The table lists the electron affinity, ionisation energy and minimum direct gap of 13 films with (100) faces that contain oxygen, calculated with HSE06 in VASP. Before these calculations, we relax all crystal structures with PBE.

| crystal | crystal structure | film | electron affinity (eV) | ionisation energy (eV) | minimum direct gap (eV) |
|---|---|---|---|---|---|
| Si3S2O4(100) | – | 8 Å, S at the surface | 1.63 | 7.5 | 6.0 |
| LaCuSeO(100) | P4/nmm | 8.1 Å | 1.91 | 4.3 | 2.4 |
| ScGaO3(100) | C2/m | 12.7 Å | 2.48 | 7.6 | 5.1 |
| SrBiBrO2(100) | Cmcm | 5.9 Å | 3.55 | 7.1 | 3.6 |
| AlGa3O6(100) | – | 12 Å, Al at the surface | 3.87 | 8.0 | 4.1 |
| Na2BiSbO4(100) | C2 | 14.7 Å | 3.87 | 6.2 | 2.4 |
| Zr2Ti2SeO7(100) | – | 8 Å, Se at the surface | 3.96 | 7.8 | 3.8 |
| CaTa2O6(100) | P4_2/mnm | 9.8 Å | 4.26 | 8.7 | 4.4 |
| Ga2O3(100) | – | 12 Å, Ga at the surface | 4.48 | 8.3 | 3.8 |
| SnSiO4(100) | I-4 | 5.3 Å | 4.79 | 9.0 | 4.3 |
| TiO2(100) | rutile | 11.6 Å | 5.11 | 8.6 | 3.5 |
| GeSnO4(100) | P-42_1m | 7.0 Å | 6.05 | 9.2 | 3.1 |
| SnO2(100) | rutile | 9.7 Å | 6.33 | 9.2 | 3.0 |

A higher ionisation energy tends to go with a larger electron affinity in this table. The tendency does not hold between ScGaO3(100) and Na2BiSbO4(100): the ionisation energy is 7.6 eV for ScGaO3(100) and 6.2 eV for Na2BiSbO4(100), but the electron affinity is 2.48 eV for ScGaO3(100) and 3.87 eV for Na2BiSbO4(100), so ScGaO3(100) has the smaller electron affinity. For the 3 crystals that contain tin, the mean electron affinity comes to 5.72 eV. The remaining crystals average 3.51 eV.